The following table brings together 9 crystals of space group F222 that contain germanium, with lattice parameter a, density of states near the Fermi level, density and lattice parameter b for each, as calculated with PBEsol in the program GPAW 26.7.0.

| crystal | a (Å) | DOS within 0.2 eV of the Fermi level (states/eV per atom) | density (g/cm³) | b (Å) |
|---|---|---|---|---|
| TiTaGe4 | 4.9915 | 0.33 | 9.161 | 8.5755 |
| TiNbGe4 | 4.9857 | 0.33 | 7.610 | 8.5772 |
| HfTiSi2Ge2 | 4.9886 | 0.34 | 7.555 | 8.5222 |
| ScNbGe4 | 5.0945 | 0.35 | 7.150 | 8.7220 |
| ScTaGe4 | 5.1011 | 0.35 | 8.641 | 8.7008 |
| TiVSi2Ge2 | 4.7733 | 0.35 | 5.927 | 8.2385 |
| ScVGe4 | 5.0206 | 0.43 | 6.746 | 8.5847 |
| LuVGe4 | 5.0984 | 0.44 | 8.607 | 8.7074 |
| LaVGe4 | 5.4146 | 0.66 | 6.994 | 8.9109 |

There is a general trend linking the two properties. Crystals whose lattice parameter a is larger mostly have a lattice parameter b that is larger too. Not every crystal follows suit. Although ScTaGe4 exceeds ScNbGe4 in lattice parameter a, with 5.1011 Å against 5.0945 Å, its lattice parameter b of 8.7008 Å is smaller than that of ScNbGe4, which is 8.7220 Å.

The 4 crystals in the table that contain titanium have a mean lattice parameter a of 4.9348 Å, compared with 5.1458 Å for the rest. The largest lattice parameter a in the table belongs to LaVGe4, at 5.4146 Å, while TiVSi2Ge2 sits at the other end with 4.7733 Å.